**Survey of distance to the site's neighbours and change in volume per atom in point defects in crystals that contain cadmium**

This table collects the distance to the site's neighbours and change in volume per atom of 8 point defects in crystals that contain cadmium. The values come from LDA calculations carried out in SIESTA.

| crystal | crystal structure | defect | mean distance to neighbours (Å) | change in volume (%) |
|---|---|---|---|---|
| Cd5Se2S3 | R3m | 16.7% Cl | 2.730 | 2.6 |
| CdPbI4 | P3m1 | In-doped, cell of 24 atoms | 3.099 | 1.1 |
| ZnCd2HgS4 | P3m1 | 6.25% As | 2.532 | 0.5 |
| Cd3TeSeS | P3m1 | Sb-doped, −1.5% biaxial strain in the (0001) plane, cell of 24 atoms | 2.709 | 0.5 |
| HgCdTe2 | R3m | Ga-doped, cell of 28 atoms | 2.710 | -0.4 |
| CdZnS2 | Cmc2_1 | 12.5% Sb, −2% biaxial strain in the (10-10) plane | 2.686 | -0.5 |
| Mg3ZnCd2Se6 | Cm | 16.7% P | 2.487 | -1.3 |
| MgCdI2Br2 | Pmm2 | Se-doped, cell of 24 atoms | 2.559 | -2.0 |

The change in volume per atom and the distance to the site's neighbours broadly increase together across the table. ZnCd2HgS4 with 6.25% As and CdZnS2 with 12.5% Sb depart from this. ZnCd2HgS4 with 6.25% As has the larger change in volume per atom (0.5 % against -0.5 %), yet its distance to the site's neighbours is smaller (2.532 Å against 2.686 Å).